The table below lists the change in volume per atom and distance to the site's neighbours of 11 platinum-doped crystals. I calculate all values with MACE-MPA-0 in MACE 0.3.16.

```
crystal   crystal structure                      defect  change in volume (%)  mean distance to neighbours (Å)
Co3NiSi8               Pmmm  Pt-doped, cell of 24 atoms                 2.803                             2.49
CoSi2              fluorite  Pt-doped, cell of 24 atoms                 2.773                             2.48
Co2Mo           cubic Laves  Pt-doped, cell of 24 atoms                 2.543                             2.45
MnFe2Ni9               Cmmm  Pt-doped, cell of 24 atoms                 2.151                             2.58
MnCo              CsCl type  Pt-doped, cell of 32 atoms                 2.104                             2.58
Co3NiSi4                 R3  Pt-doped, cell of 32 atoms                 2.076                             2.61
InFeCo2             Heusler  Pt-doped, cell of 32 atoms                 1.494                             2.68
MgO               rock salt  Pt-doped, cell of 54 atoms                 0.898                             2.30
LaCu2Si2             I4/mmm  Pt-doped, cell of 25 atoms                 0.641                             2.47
CuSn              NiAs type  Pt-doped, cell of 32 atoms                 0.601                             2.72
Al4CuRu              P4/nmm  Pt-doped, cell of 24 atoms                 0.394                             2.57
```

Between the change in volume per atom and the distance to the site's neighbours, this table shows no clear relation.